Density, mean nearest-neighbour distance and formation energy across crystals of space group P3m1 that contain sulfur

Using SevenNet with SevenNet-0, we computed the density, mean nearest-neighbour distance and formation energy of 18 crystals of space group P3m1 that contain sulfur. The table summarizes the results. The mean atomic mass is not a calculated result but follows from the formula.

| crystal | density (g/cm³) | mean nearest-neighbour distance (Å) | mean atomic mass (u) | formation energy (eV/atom) |
|---|---|---|---|---|
| Mg6SeS5 | 2.247 | 2.4757 | 32.1 | -1.382 |
| Mg3CdS4 | 2.727 | 2.4790 | 39.2 | -1.217 |
| Mg3TeS2 | 2.762 | 2.5222 | 44.1 | -1.193 |
| MgZn2SeS2 | 3.697 | 2.4040 | 49.7 | -0.947 |
| MgCd2S3 | 3.795 | 2.5190 | 57.6 | -0.892 |
| MnZn4S5 | 3.841 | 2.3643 | 47.7 | -0.757 |
| ScCuS2 | 3.897 | 2.3541 | 43.2 | -1.309 |
| Cr2SeS | 4.020 | 2.3963 | 53.8 | -0.344 |
| ScAgS2 | 4.270 | 2.5327 | 54.2 | -1.231 |
| MgZn2Cd3Se2S4 | 4.332 | 2.4754 | 64.9 | -0.767 |
| Zn4As2S | 4.469 | 2.3467 | 63.3 | -0.234 |
| CdNiS2 | 4.816 | 2.2884 | 58.8 | -0.353 |
| Zn4TeSe2S | 4.965 | 2.4688 | 72.4 | -0.648 |
| Ge3TeSeS | 5.015 | 2.6793 | 76.1 | -0.172 |
| Ni2SeS | 5.609 | 2.1879 | 57.1 | -0.347 |
| Zn2HgSeS2 | 5.617 | 2.4413 | 79.1 | -0.543 |
| MgHg2SeS2 | 5.829 | 2.5692 | 94.8 | -0.522 |
| AuBS2 | 7.073 | 2.0042 | 68.0 | 0.083 |

In this set, the formation energy is highest for AuBS2 (0.083 eV/atom) and lowest for Mg6SeS5 (-1.382 eV/atom). As the formation energy rises, the density mostly rises too, though not in every case. Despite a formation energy of -0.344 eV/atom, higher than the -0.648 eV/atom of Zn4TeSe2S, Cr2SeS has a density of 4.020 g/cm³, which is lower than the 4.965 g/cm³ of Zn4TeSe2S. A further case is Zn4As2S against Zn2HgSeS2. With -0.234 eV/atom, Zn4As2S has the higher formation energy (against -0.543 eV/atom), but its density is lower, at 4.469 g/cm³ compared with 5.617 g/cm³. Mean formation energy: -0.989 eV/atom for the 7 crystals that contain magnesium, -0.532 eV/atom for the others.